The values below are calculated with PET-OMat-S in UPET 0.3.1 and cover the formation energy and elastic constant C33 of 11 crystals that contain cobalt.

| crystal | structure | formation energy (eV/atom) | C33 (GPa) |
|---|---|---|---|
| Co2AuSn | P4/mmm | 0.1136 | 176.1 |
| CoNiW4 | R-3m | 0.7211 | 261.1 |
| CoAuSi4 | R-3m | -0.1172 | 178.7 |
| CoNi2W2Si4 | P3m1 | -0.0291 | 252.8 |
| Co2NiCu4Ir | P4/mmm | 0.2185 | 182.7 |
| Co2Ag | CdI2 type | 0.2895 | 231.6 |
| CoNiGe4 | P4/mmm | -0.1645 | 177.3 |
| HfCo6Si3Ge3 | P-6m2 | -0.4653 | 464.5 |
| Co2As | P4/nmm | -0.1176 | 357.0 |
| MnCo3Ni | R3m | 0.0358 | 331.8 |
| YCoPb5 | P4/mmm | -0.0014 | 68.0 |

Knowing the elastic constant C33 of a crystal here says little about its formation energy.